Computed longitudinal speed of sound, bulk modulus and phonon-limited resistivity at 300 K for crystals of space group P4mm that contain ruthenium

The following table summarizes the longitudinal speed of sound, bulk modulus and phonon-limited resistivity at 300 K of 15 crystals of space group P4mm that contain ruthenium, as calculated with the unnamed code at the PBEsol level.

| crystal | longitudinal speed of sound (km/s) | bulk modulus (GPa) | resistivity from phonons at 300 K (μΩ cm) |
|---|---|---|---|
| PtRhRu2 | 6.1 | 316 | 10.0 |
| NbPtIrRu | 5.2 | 285 | 17.5 |
| CuPtIrRu | 5.3 | 280 | 7.4 |
| Ta2CuRu | 5.0 | 236 | 23.4 |
| TiNbPtRu | 5.3 | 234 | 29.5 |
| TiCuRuW | 5.5 | 226 | 18.6 |
| CuAgIrRu | 5.1 | 215 | 8.0 |
| Al3PtRhRu | 5.9 | 213 | 9.0 |
| Al3NiIrRu | 6.3 | 211 | 8.0 |
| TiAlNiRu | 6.7 | 200 | 20.2 |
| Al3NiRhRu | 6.8 | 199 | 8.5 |
| Al3NiPtRu | 5.9 | 197 | 11.6 |
| TaAl3Ru2 | 6.1 | 193 | 46.6 |
| Al3CoNiRu | 7.1 | 192 | 10.0 |
| Al3NiCuRu | 6.5 | 168 | 12.6 |

Among the crystals considered, TaAl3Ru2 has the highest phonon-limited resistivity at 300 K, at 46.6 μΩ cm, while the lowest phonon-limited resistivity at 300 K, 7.4 μΩ cm, is obtained for CuPtIrRu. Within this set, the phonon-limited resistivity at 300 K and the longitudinal speed of sound appear to be unrelated.